## Summary of calculated formation energy, band gap and volume per atom in crystals that contain oxygen

Below are 16 crystals that contain oxygen with their formation energy, band gap and volume per atom, each calculated with MS2 using VASP.

\begin{tabular}{lrrrr}
\hline
crystal & structure & formation energy (eV/atom) & band gap (eV) & volume per atom (Å³) \\
\hline
BaCrO3 & cubic perovskite & -2.526 & 0.000 & 11.930 \\
P2SeO2 & I4/mmm & -0.213 & 0.000 & 12.384 \\
TaO & rock salt & -0.948 & 0.000 & 11.058 \\
AlGaO3 & cubic perovskite & -1.712 & 0.000 & 9.518 \\
Bi2SeO2 & I4/mmm & -1.078 & 0.587 & 18.333 \\
Sr2VAlO6 & Fm-3m & -3.032 & 1.476 & 10.966 \\
HfPbO3 & P4mm & -2.705 & 2.222 & 13.973 \\
ScNbPb2O6 & Pmm2 & -2.380 & 2.301 & 13.849 \\
YAlO3 & P3m1 & -3.195 & 3.179 & 12.007 \\
ZrHfO4 & Cmmm & -3.631 & 3.939 & 12.585 \\
BaCaZr2O6 & I-42m & -3.457 & 4.030 & 13.912 \\
LaYO3 & P3m1 & -3.648 & 4.276 & 14.845 \\
ZrHfO4 & I4\_1/a & -3.661 & 4.610 & 11.065 \\
K3NaSe2O6 & P-3 & -1.573 & 4.690 & 17.326 \\
ZrHf3O8 & P-42m & -3.672 & 4.717 & 10.977 \\
SiO2 & P6\_3/mmc & -2.912 & 5.843 & 16.870 \\
\hline
\end{tabular}

Crystals with a larger band gap mostly have a lower formation energy, though the trend is not strict. Compare K3NaSe2O6 and Sr2VAlO6. The band gap is larger for K3NaSe2O6 (4.690 eV against 1.476 eV), but the formation energy of K3NaSe2O6 is higher (-1.573 eV/atom against -3.032 eV/atom), contrary to the trend. Comparing SiO2 with ZrHfO4 (Cmmm) gives a further exception. The band gap is larger for SiO2 (5.843 eV against 3.939 eV), but the formation energy of SiO2 is higher (-2.912 eV/atom against -3.631 eV/atom). The band gap of ZrHfO4 (I4_1/a) (4.610 eV) is close to that of K3NaSe2O6 (4.690 eV), yet their formation energy differs clearly, at -3.661 eV/atom and -1.573 eV/atom.